**Calculated outward shift of the neighbours and maximum shift of a host atom for point defects in crystals that contain chlorine**

For 11 point defects in crystals that contain chlorine, the outward shift of the neighbours and maximum shift of a host atom were calculated with PBEsol in the unnamed plane-wave code. The results are given below.

| crystal | crystal structure | defect | mean outward shift of neighbours (Å) | max. shift of a host atom (Å) |
|---|---|---|---|---|
| ScCu2N2Cl | P-6m2 | N vacancy, cell of 23 atoms | 0.235 | 0.873 |
| Na6MnCl8 | Fm-3m | Cl vacancy (6-fold site), cell of 29 atoms | 0.010 | 0.013 |
| K2BrClO6 | R3m | K vacancy (site 1 of 2), cell of 69 atoms | 0.255 | 0.466 |
| CsCl | CsCl type | Cs vacancy, cell of 31 atoms | 0.121 | 0.226 |
| TiAsCl | – | Cl vacancy, sheet, cell of 35 atoms | 0.286 | 0.320 |
| CdHClO | P6_3mc | Cd vacancy, cell of 31 atoms | 0.299 | 0.429 |
| K4BrCl3 | R-3m | Cl vacancy (site 2 of 2), +1% biaxial strain in the (0001) plane, cell of 31 atoms | 0.040 | 0.040 |
| Li2BrCl | P3m1 | Li vacancy (next to 1 Br and 3 Cl), cell of 35 atoms | 0.090 | 0.168 |
| LiH3C3N3ClO3 | R3m | O vacancy, cell of 27 atoms | -0.197 | 0.197 |
| Na3Ag2Cl5 | Immm | Na vacancy (site 1 of 2), cell of 29 atoms | 0.110 | 0.218 |
| BaSrBiCl | P4/mmm | Bi vacancy, cell of 31 atoms | -0.006 | 0.048 |

The Cd vacancy in CdHClO shows the largest outward shift of the neighbours in the table (0.299 Å). The smallest outward shift of the neighbours belongs to the O vacancy in LiH3C3N3ClO3 (-0.197 Å). In general, a larger outward shift of the neighbours goes with a larger maximum shift of a host atom in this table. One exception is the Cl vacancy in K4BrCl3 compared with the O vacancy in LiH3C3N3ClO3. Its outward shift of the neighbours of 0.040 Å exceeds the -0.197 Å of the O vacancy in LiH3C3N3ClO3, while its maximum shift of a host atom of 0.040 Å is smaller than the 0.197 Å of the O vacancy in LiH3C3N3ClO3.